For each of 7 point defects in crystals that contain sulfur, the table shows the outward shift of the neighbours, defect formation energy and maximum shift of a host atom. These figures were computed with PBEsol, using GPAW.

<table>
<tr><th>crystal</th><th>crystal structure</th><th>defect</th><th>mean outward shift of neighbours (Å)</th><th>defect formation energy (eV)</th><th>max. shift of a host atom (Å)</th></tr>
<tr><td>InS</td><td>Pnnm</td><td>S vacancy, cell of 31 atoms</td><td>-0.34</td><td>1.18</td><td>0.389</td></tr>
<tr><td>Ge6TeSe2S3</td><td>P3m1</td><td>Se vacancy (site 1 of 2), cell of 35 atoms</td><td>-0.14</td><td>2.49</td><td>0.269</td></tr>
<tr><td>MnS</td><td>R-3m</td><td>Mn vacancy, cell of 27 atoms</td><td>0.11</td><td>-0.53</td><td>0.146</td></tr>
<tr><td>Cr2S3</td><td>R-3</td><td>Cr vacancy (site 3 of 3), cell of 29 atoms</td><td>-0.01</td><td>3.01</td><td>0.107</td></tr>
<tr><td>LiGa2CuS4</td><td>I-42m</td><td>Cu-on-Li antisite, cell of 32 atoms</td><td>-0.08</td><td>1.65</td><td>0.079</td></tr>
<tr><td>PbS2</td><td>I4/mcm</td><td>S vacancy, cell of 23 atoms</td><td>-0.17</td><td>0.59</td><td>0.192</td></tr>
<tr><td>Cu2ZnSnS4</td><td>I-4</td><td>Sn-on-Zn antisite, cell of 32 atoms</td><td>0.28</td><td>2.05</td><td>0.820</td></tr>
</table>

Sorted by maximum shift of a host atom, the crystals show no orderly pattern in their outward shifts of the neighbours. The maximum shift of a host atom ranges from 0.079 Å for the Cu-on-Li antisite in LiGa2CuS4 to 0.820 Å for the Sn-on-Zn antisite in Cu2ZnSnS4.